# Crystals of space group Pm that contain nitrogen: band gap and formation energy

The table below lists the band gap and formation energy of 10 crystals of space group Pm that contain nitrogen, calculated with LDA in CP2K. The mean atomic mass in the table is not a calculated result. It follows directly from the formula.

```
crystal       mean atomic mass (u)  band gap (eV)  formation energy (eV/atom)
In6As4PN                        86           0.00                     −0.1342
Ga6As4PN                        64           0.00                     −0.3068
AlGa3In4N8                      50           0.57                     −0.5577
MgGaInSnN4                      48           0.69                     −0.5138
AlGa2SbN4                       43           0.00                     −0.5135
Al6As4PN                        42           0.00                     −0.5842
ZrSi2GeSn2N8                    41           1.80                     −0.7803
ScAlGaInN4                      39           1.93                     −1.1192
Zr3Si3N8                        34           1.85                     −1.4634
Si3C3N8                         17           2.26                     −0.3737
```

Averaged over the 3 crystals that contain silicon, the band gap is 1.97 eV. For the rest it is 0.46 eV. As a rule, the band gap goes down as the mean atomic mass goes up, though not in every case. It does not hold for AlGa3In4N8 and Al6As4PN. Here the crystal with the higher mean atomic mass, AlGa3In4N8 (50 u against 42 u), is also the one whose band gap is larger (0.57 eV against 0.00 eV).

Measured band gaps are usually larger than those calculated with LDA. These results do not settle whether each crystal can be made in practice, and some of the crystals are purely hypothetical.